For 8 crystals of space group R-3m, the Young's modulus and elastic constant C13 were calculated with SevenNet-l3i5+D3(BJ) using SevenNet 0.13.0, and the results are collected in the table. No calculation was needed for the mean atomic mass, which followed from the formula.

| crystal | Young's modulus (GPa) | C13 (GPa) | mean atomic mass (u) |
|---|---|---|---|
| Bi2Se3 | 40 | 23.3 | 131.0 |
| Bi2Te3 | 42 | 28.4 | 160.2 |
| MnBi2Te2Se2 | 46 | 28.5 | 126.6 |
| Bi2S3 | 49 | 24.4 | 102.8 |
| Li3AgF4 | 58 | 44.0 | 25.6 |
| YAgF4 | 61 | 48.5 | 45.5 |
| Mg2AlGa3O8 | 200 | 98.5 | 29.5 |
| Sc4InN5 | 303 | 110.9 | 36.5 |

Of the crystals in the table, Sc4InN5 had the highest elastic constant C13, at 110.9 GPa, and Bi2Se3 the lowest elastic constant C13, at 23.3 GPa. Crystals with a higher Young's modulus mostly had a higher elastic constant C13 as well. Comparing Bi2S3 with Bi2Te3 went against the tendency: the Young's modulus of Bi2S3 was higher (49 GPa against 42 GPa), yet its elastic constant C13 was lower (24.4 GPa against 28.4 GPa). Along Bi2S3 24.4 GPa, Bi2Se3 23.3 GPa, Bi2Te3 28.4 GPa, where only one element changed, going down its group, the elastic constant C13 showed no steady rise or fall. We compared the 4 crystals that contain bismuth with the rest: their mean elastic constant C13 was 26.1 GPa, compared with 75.5 GPa for the others.